This entry collects band gaps of 10 crystals of space group Imm2. We calculated everything with PBE, using CP2K 2026.2. All geometries had been relaxed with PBE+D3(BJ) before this step. Mean atomic mass is worked out from the formula, not computed in the runs. These results don't settle whether each crystal can be made. Some of them exist only on paper.

```
crystal,band gap (eV),mean atomic mass (u)
WSeS,0.87,98.29
WMo3S8,0.81,60.68
WMoTeSe3,0.75,107.38
MoSeS,0.73,68.99
WMoTe2Se2,0.65,115.49
SnSeS,0.00,76.58
ReMo3S8,0.00,60.88
ReSeS,0.00,99.08
TiSeS,0.00,52.97
NbW2MoS8,0.00,67.75
```

There is no obvious pattern linking mean atomic mass to band gap among these crystals. Splitting the table: the 5 crystals that contain tungsten average 0.62 eV in band gap, the rest 0.15 eV.